For 10 point defects in crystals that contain carbon, I calculated the substitution energy and change in volume per atom with r2SCAN in GPAW 26.7.0, and the results are in the table below.

```
crystal   crystal structure                      defect  substitution energy (eV)  change in volume (%)
SiC                  P6_3mc  Ni-doped, cell of 32 atoms                     4.141                   0.5
SnC             zinc blende  Bi-doped, cell of 32 atoms                     2.638                   1.9
HfTaNbC3               I4mm   W-doped, cell of 30 atoms                     1.781                  −0.6
C                   diamond   B-doped, cell of 32 atoms                     1.138                   1.0
GeC             zinc blende  Ga-doped, cell of 32 atoms                     1.038                   0.4
V2AlC              P6_3/mmc  In-doped, cell of 32 atoms                     0.818                   1.5
TaNbC                  P3m1   W-doped, cell of 27 atoms                     0.755                  −0.8
HfTaC2                 R-3m  Nb-doped, cell of 28 atoms                     0.145                   0.1
NbSiC2               P6_3mc   P-doped, cell of 32 atoms                    −0.156                   3.0
Si3GeC2               I-4m2  As-doped, cell of 30 atoms                    −0.215                   0.0
```

Between the change in volume per atom and the substitution energy there is no clear connection in these results. Looking at substitution energy, Ni-doped SiC comes out highest at 4.141 eV and As-doped Si3GeC2 lowest at −0.215 eV.